I calculated the formation energy and band gap for 10 crystals of space group C222 that contain tellurium with PBEsol, using VASP 6.6.1, and put the results in the table below. The mean atomic mass isn't a calculated result. It follows directly from the formula.

| crystal | formation energy (eV/atom) | mean atomic mass (u) | band gap (eV) |
|---|---|---|---|
| Hg3Te2Se | -0.156 | 156.0 | 0.00 |
| Hg5TeSe2S2 | -0.166 | 135.3 | 0.00 |
| Ge2BiSb3Te8 | -0.013 | 124.3 | 0.00 |
| Mg2CdHg2Te5 | -0.452 | 120.0 | 0.59 |
| Sn2Te6C | 0.508 | 112.8 | 0.00 |
| Sc2GeSnSb2Te8 | -0.422 | 110.4 | 0.00 |
| Cd2TeSe | -0.461 | 107.8 | 0.48 |
| Mg4Cd5HgTe10 | -0.528 | 106.8 | 1.07 |
| Zn3Te2Se | -0.472 | 88.4 | 1.02 |
| Mn2TeSe | -0.139 | 79.1 | 0.83 |

Split the table by whether the crystals contain cadmium: the 3 that do average 0.71 eV in band gap, the others 0.26 eV. The band gap and the mean atomic mass tend to move in opposite directions here. Where the band gap is larger, the mean atomic mass is usually lower. Mg2CdHg2Te5 and Sc2GeSnSb2Te8 go against it. The band gap of Mg2CdHg2Te5 is larger than that of Sc2GeSnSb2Te8 (0.59 eV and 0.00 eV), but the mean atomic mass of Mg2CdHg2Te5 is higher: 120.0 u compared with 110.4 u. As a rule, measured band gaps are larger than those calculated with PBEsol.